Results for crystals that contain indium: minimum direct gap and mean nearest-neighbour distance

This table summarises the minimum direct gap and mean nearest-neighbour distance of 9 crystals that contain indium. Each value comes from a PBE calculation run in SIESTA 5.4.2.

<table>
<tr><th>crystal</th><th>minimum direct gap (eV)</th><th>mean nearest-neighbour distance (Å)</th></tr>
<tr><td>SrLaInO4 (I4mm)</td><td>3.33</td><td>2.20</td></tr>
<tr><td>Sc2AlIn2N5 (Cm)</td><td>1.91</td><td>2.20</td></tr>
<tr><td>ScGa2InO6 (P3m1)</td><td>1.69</td><td>2.04</td></tr>
<tr><td>AlGa5In2N8 (Cm)</td><td>1.03</td><td>1.98</td></tr>
<tr><td>YScIn2N4 (Cm)</td><td>1.01</td><td>2.32</td></tr>
<tr><td>ZnIn2Se4 (Aem2)</td><td>0.90</td><td>2.58</td></tr>
<tr><td>GaInN2 (R-3m)</td><td>0.39</td><td>2.23</td></tr>
<tr><td>Al3In2Sb5 (R3m)</td><td>0.35</td><td>2.74</td></tr>
<tr><td>In4AsP3 (Amm2)</td><td>0.16</td><td>2.61</td></tr>
</table>

Al3In2Sb5 tops the table for mean nearest-neighbour distance with 2.74 Å, while AlGa5In2N8 comes last with 1.98 Å. As a rule, though not in every case, the minimum direct gap is smaller where the mean nearest-neighbour distance is larger. Compare SrLaInO4 with AlGa5In2N8: the former has the larger mean nearest-neighbour distance, at 2.20 Å against 1.98 Å, but its minimum direct gap of 3.33 eV is larger than the 1.03 eV of AlGa5In2N8. Sc2AlIn2N5 and GaInN2 have almost the same mean nearest-neighbour distance (2.20 Å and 2.23 Å) but clearly different values of minimum direct gap (1.91 eV and 0.39 eV).